# Density and lattice parameter a of crystals of space group R3m that contain sulfur

Listed here are 13 crystals of space group R3m that contain sulfur together with their density and lattice parameter a. The values were computed with CHGNet 0.3.0+D3(BJ) in the chgnet package. The column for mean atomic mass is obtained from the formula of each crystal and not from the calculations.

```
crystal,density (g/cm³),a (Å),mean atomic mass (u)
WSeS,8.827,3.218,98.3
MgZnSeS,3.688,4.000,50.2
Ga4TeSe2S,5.180,3.741,74.6
MoS2,5.077,3.160,53.4
Zn2SeS,4.764,3.908,60.4
In4Se3S,5.346,3.982,91.0
Mg2SeS,2.765,4.060,39.9
Cd2SeS,5.184,4.247,84.0
Al2SeS,3.156,3.583,41.2
Zn3Cd2Te2S3,5.147,4.047,77.2
InS,4.665,3.877,73.4
ZnS,4.137,3.808,48.7
Hg2SeS,7.731,4.258,128.1
```

Within this set, the mean atomic mass gives no clear indication of the lattice parameter a.